# Crystals that contain germanium: mean nearest-neighbour distance and minimum direct gap

Listed below are 9 crystals that contain germanium together with their mean nearest-neighbour distance and minimum direct gap. The values come from HSE06+D3 calculations performed in VASP 6.6.1. Of the quantities listed, the mean atomic mass is the one determined by the formula and not by the calculations.

<table>
<tr><th>crystal</th><th>mean atomic mass (u)</th><th>mean nearest-neighbour distance (Å)</th><th>minimum direct gap (eV)</th></tr>
<tr><td>GeSbTe3 (R-3)</td><td>115.44</td><td>2.6481</td><td>0.63</td></tr>
<tr><td>Cu2GeCl6 (R-3)</td><td>45.82</td><td>2.2622</td><td>2.10</td></tr>
<tr><td>AlGePS (P3m1)</td><td>40.66</td><td>2.3173</td><td>2.73</td></tr>
<tr><td>GeI3 (R-3)</td><td>113.33</td><td>2.5000</td><td>3.01</td></tr>
<tr><td>GeBr3 (R-3)</td><td>78.09</td><td>2.2856</td><td>3.93</td></tr>
<tr><td>GeCl3 (R-3)</td><td>44.75</td><td>2.1222</td><td>4.89</td></tr>
<tr><td>GeH9C3Cl (P2_1/m)</td><td>10.94</td><td>1.2300</td><td>6.82</td></tr>
<tr><td>GeH3F (P2_1/c)</td><td>18.93</td><td>1.5746</td><td>7.13</td></tr>
<tr><td>GeF4 (C2/c)</td><td>29.72</td><td>1.6898</td><td>8.34</td></tr>
</table>

Taken as a whole, the entries with a larger mean nearest-neighbour distance also show a higher mean atomic mass in most cases. The trend does not hold for AlGePS and Cu2GeCl6. Although the mean nearest-neighbour distance of AlGePS is larger (2.3173 Å compared with 2.2622 Å), its mean atomic mass of 40.66 u is lower than the 45.82 u of Cu2GeCl6. Replacing one element by the next one down its group raises the mean nearest-neighbour distance at each step: GeCl3 2.1222 Å, GeBr3 2.2856 Å, GeI3 2.5000 Å. The largest mean nearest-neighbour distance in the table belongs to GeSbTe3 (2.6481 Å), and the smallest to GeH9C3Cl (1.2300 Å).